For 15 crystals that contain europium, the table shows the net spin moment per atom and volume per atom. These were obtained from PBE+U calculations in VASP. The mean atomic mass depends only on the formula, not on the calculations.

```
crystal               mean atomic mass (u)  net moment per atom (μB)  volume per atom (Å³)
Eu3Ag8Pd12P6 (Fm-3m)                 95.92                     0.729                  17.7
Eu3Al7Pt2 (R-3m)                     86.24                     1.803                  20.9
EuBClF4 (Pmn2_1)                     39.17                     1.000                  15.3
EuAsP9 (Cmc2_1)                      45.97                     0.636                  22.4
Eu5Al2Ru3 (I2_13)                   111.70                     3.496                  25.5
EuZn2Ge2 (P4/nmm)                    85.60                     0.000                  20.5
Eu2YGa6Ni9 (P6/mmm)                  74.41                     0.781                  15.6
Eu4AlTl (F-43m)                     139.87                     4.962                  36.4
EuRhGe (P2_13)                      109.17                     2.382                  23.9
EuCo2C2 (I4/mcm)                     58.77                     1.406                  15.6
EuTcGe (Pnma)                       107.20                     2.281                  20.7
EuCo9Si2 (I4_1/amd)                  61.54                     0.261                  12.4
EuHfSe2S (Pnma)                     104.09                     1.400                  25.3
Eu5Bi2P2 (Cmce)                     137.75                     3.880                  32.0
EuCrC3 (Pmma)                        48.00                     1.389                  15.1
```

The net spin moment per atom ranges from 0.000 μB for EuZn2Ge2 to 4.962 μB for Eu4AlTl. In most cases, a higher mean atomic mass goes with a larger net spin moment per atom. Compare Eu3Ag8Pd12P6 with EuCo2C2. The mean atomic mass is higher for Eu3Ag8Pd12P6 (95.92 u) than for EuCo2C2 (58.77 u). Still, the net spin moment per atom of Eu3Ag8Pd12P6 is smaller, at 0.729 μB against 1.406 μB. The same holds for EuZn2Ge2 and EuBClF4. The mean atomic mass of EuZn2Ge2 is 85.60 u, and that of EuBClF4 is 39.17 u. So EuZn2Ge2 has the higher mean atomic mass. But the net spin moment per atom of EuZn2Ge2 is smaller, with 0.000 μB against 1.000 μB. The net spin moment per atom averages 3.420 μB over the 3 crystals that contain aluminium. Over the rest it averages 1.345 μB.

Whether each crystal can be made is not settled by such calculations. Some of them exist only on paper.